In this exercise we work with 9 crystals of space group R3m that contain chlorine, whose band gaps were computed at the PBEsol level in GPAW. Structural relaxation was not part of these runs: it had been done before with PBE. Keep in mind that the mean atomic mass follows from the formula alone.

\begin{tabular}{lrr}
\hline
crystal & band gap (eV) & mean atomic mass (u) \\
\hline
CsRbICl & 3.7 & 95.18 \\
Cs2MoBr3Cl3 & 0.0 & 78.65 \\
Sr2IBrCl2 & 4.1 & 75.49 \\
CsGeCl3 & 2.0 & 62.38 \\
K2RuBr3Cl3 & 0.0 & 58.37 \\
K2MoBr3Cl3 & 0.0 & 57.80 \\
Na3LiBr3Cl & 4.1 & 43.88 \\
Na3LiBrCl3 & 4.4 & 32.77 \\
Mg2PCl & 0.2 & 28.76 \\
\hline
\end{tabular}

For this set, knowing band gap tells us little about mean atomic mass.